Here, 9 sheets that contain tellurium are listed with their mean nearest-neighbour distance and effective hole mass. Each value was computed with PBE in CP2K.

| crystal | mean nearest-neighbour distance (Å) | hole mass (mₑ) |
|---|---|---|
| PtTe2 | 2.7308 | 0.52 |
| Bi4Sb2Te9 | 3.0984 | 0.57 |
| GeBi2Te3Se | 3.0017 | 0.76 |
| Sc2TeSe2 | 2.7523 | 0.27 |
| WTeSe | 2.6348 | 0.43 |
| ScSbTe2Se | 2.8790 | 0.41 |
| InSb3Te4Se2 | 2.9389 | 0.54 |
| GeSnBi4Te8 | 3.0849 | 0.66 |
| W2TeSe3 | 2.5827 | 0.45 |

The largest effective hole mass in the table belongs to GeBi2Te3Se (0.76 mₑ). The smallest effective hole mass belongs to Sc2TeSe2 (0.27 mₑ). In most cases, a larger effective hole mass goes with a larger mean nearest-neighbour distance. The trend does not hold for W2TeSe3 and Sc2TeSe2. W2TeSe3 has an effective hole mass of 0.45 mₑ, while Sc2TeSe2 has 0.27 mₑ. However, W2TeSe3 has a mean nearest-neighbour distance of 2.5827 Å, which is smaller than the 2.7523 Å of Sc2TeSe2. Likewise, PtTe2 and ScSbTe2Se go against the tendency. The effective hole mass is larger for PtTe2 (0.52 mₑ) than for ScSbTe2Se (0.41 mₑ). The mean nearest-neighbour distance of PtTe2 (2.7308 Å) is nevertheless smaller than that of ScSbTe2Se (2.8790 Å). The mean effective hole mass differs between two groups. It is 0.66 mₑ for the 3 crystals that contain bismuth. It is 0.44 mₑ for the others.